**Poisson's ratio, Debye temperature and band gap computed for crystals that contain antimony**

The following table gives calculated Poisson's ratio, Debye temperature and band gap for 8 crystals that contain antimony. The calculations used PBEsol and were carried out with GPAW.

| crystal | Poisson's ratio | elastic Debye temperature (K) | band gap (eV) |
|---|---|---|---|
| InBSb2 (P-4m2) | 0.31 | 242 | 0.000 |
| Ru3Sb (Cu3Au type) | 0.37 | 340 | 0.000 |
| In3SbAsP (Cm) | 0.29 | 237 | 0.000 |
| In4SbAs2P (I-42m) | 0.30 | 237 | 0.000 |
| LuPdSb (half-Heusler) | 0.29 | 264 | 0.172 |
| AlGa3Sb4 (P-43m) | 0.26 | 262 | 0.321 |
| Ca2Mg3CdSb4 (Cm) | 0.25 | 266 | 0.590 |
| Rb2Ca2SbAs (P4mm) | 0.28 | 178 | 1.476 |

Crystals with a larger band gap tend to have a lower Poisson's ratio, although the relation is not strict. The tendency does not hold for Rb2Ca2SbAs and AlGa3Sb4. Although the band gap of Rb2Ca2SbAs is larger (1.476 eV compared with 0.321 eV), its Poisson's ratio, 0.28, is higher than that of AlGa3Sb4, 0.26. Separating the 3 crystals that contain indium from the others gives mean values of the band gap of 0.000 eV and 0.512 eV, respectively.

With PBEsol, calculated band gaps tend to be smaller than the measured values. These calculations do not indicate which of the crystals can actually be made. Some of the entries exist only on paper.